Values of band gaps for crystals that contain nitrogen

Calculations with PBE0@PBE in GPAW 26.7.0 yield the band gaps of the 7 crystals that contain nitrogen in the table. All structures used here had previously been relaxed with PBEsol. The mean atomic mass is not a result of the calculations but follows from the formula.

```
crystal  structure  band gap (eV)  mean atomic mass (u)
GaAlN2       P-4m2           4.74                  31.2
Ge5SnN8        I-4           3.43                  42.4
Ge2SiN4       Imma           4.29                  32.8
Al2GaN3         Cm           5.27                  27.6
ZrSi5N8        I-4           5.44                  24.6
GaAlN2         R3m           4.67                  31.2
Si3N4         P31c           6.83                  20.0
```

A higher mean atomic mass mostly goes with a smaller band gap. Of the crystals listed, Si3N4 has the largest band gap, at 6.83 eV, and Ge5SnN8 the smallest band gap, at 3.43 eV.